Computed minimum direct gap, electron affinity and ionisation energy for films that contain indium

The following table holds minimum direct gap, electron affinity and ionisation energy of 10 films that contain indium, as computed with PBEsol in GPAW. We take structures that were relaxed beforehand with PBE, not with the method of these calculations.

| crystal | crystal structure | film | minimum direct gap (eV) | electron affinity (eV) | ionisation energy (eV) |
|---|---|---|---|---|---|
| CsInI2(10-10) | P-3m1 | 13.4 Å | 2.516 | 2.8 | 5.181 |
| Ga2InAsP2(100) | Imm2 | 4.0 Å | 1.815 | 3.7 | 5.436 |
| Ga3InP4(11-20) | P3m1 | 9.9 Å | 1.594 | 3.9 | 5.351 |
| InSb(110) | – | 12 Å, Sb at the surface | 0.542 | 3.9 | 4.461 |
| InAlSb2(11-20) | R3m | 9.1 Å | 0.980 | 4.0 | 4.803 |
| AlInSbAs(11-20) | R3m | 8.8 Å | 0.896 | 4.1 | 4.985 |
| In3SbAsP(100) | Imm2 | 11.1 Å | 0.446 | 4.2 | 4.599 |
| GaInO3(0001) | R-3 | 4.8 Å | 1.284 | 4.2 | 5.416 |
| GaIn4As5(100) | Imm2 | 6.5 Å | 0.697 | 4.4 | 4.914 |
| AgInTe2(100) | P-42_1m | 3.7 Å | 0.820 | 4.4 | 4.944 |

The ionisation energy and the minimum direct gap tend to rise together here: a higher ionisation energy usually comes with a larger minimum direct gap. GaInO3(0001) and CsInI2(10-10) do not fit the tendency. With the higher ionisation energy (5.416 eV against 5.181 eV), GaInO3(0001) still has the smaller minimum direct gap (1.284 eV against 2.516 eV).